Calculated band gap, surface energy and electron affinity of films with (100) faces that contain oxygen

Listed below are 10 films with (100) faces that contain oxygen with their band gap, surface energy and electron affinity. All values were calculated with PBE in Quantum ESPRESSO.

```
crystal	crystal structure	film	band gap (eV)	surface energy (J/m²)	electron affinity (eV)
Mg5ZnO6(100)	C2/m	9.0 Å	1.60	2.053	2.845
NbAlO4(100)	C2/m	17.5 Å	3.21	1.367	4.381
CaZrO3(100)	Pnma	11.6 Å	3.94	1.129	2.180
GeO2(100)	Pbcn	4.4 Å	2.14	1.128	5.905
CaLaAlO4(100)	I4mm	7.5 Å	3.16	1.101	1.680
LaAl2BiO6(100)	I-42m	10.7 Å	2.61	1.089	3.472
SnO2(100)	P4_2/nmc	7.2 Å	0.38	0.832	6.349
BeO(100)	P4_2/mnm	11.6 Å	5.70	0.822	1.183
HfGeO4(100)	Cmmm	13.2 Å	1.11	0.785	6.734
TaNbO5(100)	Pmn2_1	7.7 Å	2.50	0.588	4.013
```

The surface energy ranges from 0.588 J/m² for TaNbO5(100) to 2.053 J/m² for Mg5ZnO6(100). Within this table, the surface energy gives no clear indication of the electron affinity. For SnO2(100) and BeO(100), the surface energy is nearly the same, 0.832 J/m² against 0.822 J/m². Their electron affinities, however, are clearly different, 6.349 eV against 1.183 eV.